**Point defects in crystals that contain tin and their calculated maximum atomic spin moment, gap between filled and empty levels and distance to the site's neighbours**

This table contains the maximum atomic spin moment, gap between filled and empty levels and distance to the site's neighbours of 13 point defects in crystals that contain tin. All values were obtained from calculations with HSE06 in the unnamed plane-wave code.

| crystal | crystal structure | defect | max. spin moment of an atom (μB) | gap between filled and empty levels (eV) | mean distance to neighbours (Å) |
|---|---|---|---|---|---|
| SiSn6O8 | F-43m | Ga-doped, cell of 30 atoms | 0.15 | 1.07 | 1.8721 |
| CaSnO3 | R-3 | Ga-doped, cell of 40 atoms | 0.27 | 0.56 | 2.0327 |
| Sr4SnO6 | R-3c | Ga-doped, cell of 44 atoms | 0.16 | 0.57 | 2.0348 |
| SiGe4SnN8 | I-4 | In-doped, cell of 28 atoms | 0.49 | 1.32 | 2.0974 |
| Sr2SnO4 | Cmce | Bi-doped, cell of 28 atoms | 0.21 | 0.95 | 2.1927 |
| BaAu2SnS4 | C222_1 | V-doped, cell of 32 atoms | 1.05 | 1.47 | 2.2393 |
| Cu2ZnSnS4 | I-42m | Fe-doped, cell of 32 atoms | 3.52 | 1.28 | 2.3598 |
| SnO2 | rutile | 6.25% P | 0.53 | 1.45 | 2.3721 |
| ZnSnP2 | I-42d | Mo-doped, cell of 40 atoms | 1.36 | 1.40 | 2.3762 |
| SnS | Pnma | Ir-doped, cell of 32 atoms | 0.50 | 0.93 | 2.3836 |
| Ba2SnO4 | I4/mmm | P-doped, cell of 35 atoms | 0.47 | 1.38 | 2.4110 |
| BeAg2SnSe4 | I-4 | Bi-doped, cell of 32 atoms | 0.22 | 0.62 | 2.5084 |
| Ca2SnO4 | Pbam | As-doped, cell of 28 atoms | 0.49 | 1.20 | 2.6591 |

As a general tendency, rather than a rule, the crystals with a larger gap between filled and empty levels are also those with a larger maximum atomic spin moment. Compared with Ga-doped CaSnO3, Ga-doped SiSn6O8 has the larger gap between filled and empty levels (1.07 eV against 0.56 eV) and nevertheless the smaller maximum atomic spin moment (0.15 μB against 0.27 μB), contrary to the tendency.

Averaged over the 3 crystals that contain sulfur, the maximum atomic spin moment is 1.69 μB. For the others, the mean is 0.43 μB. The largest maximum atomic spin moment in the table belongs to Fe-doped Cu2ZnSnS4, at 3.52 μB, while the smallest is that of Ga-doped SiSn6O8, at 0.15 μB.